Crystals that contain bismuth compared by density and mean nearest-neighbour distance

For 9 crystals that contain bismuth the table gives density and mean nearest-neighbour distance. The numbers were calculated with SevenNet-l3i5, run in SevenNet.

```
crystal                density (g/cm³)  mean nearest-neighbour distance (Å)
Sc6BiSb (P-6m2)                   5.35                                 3.19
InBiF4 (Cmmm)                     5.09                                 2.33
Sr2Ti2Bi2OF2 (I4/mmm)             6.59                                 2.46
MgBi2 (P6/mmm)                    8.00                                 3.28
ScAlBi2O6 (P4/mmm)                7.98                                 2.08
RuBiO3 (R3c)                      9.29                                 2.13
NaTi2BiO6 (C2/m)                  4.47                                 1.96
Ni2SnBi (P-6m2)                   9.96                                 2.61
KHf2BiO6 (Amm2)                   8.08                                 2.14
```

The largest mean nearest-neighbour distance belongs to MgBi2, at 3.28 Å, and the smallest mean nearest-neighbour distance to NaTi2BiO6, at 1.96 Å. Sorting by mean nearest-neighbour distance does not put the density in any recognisable order.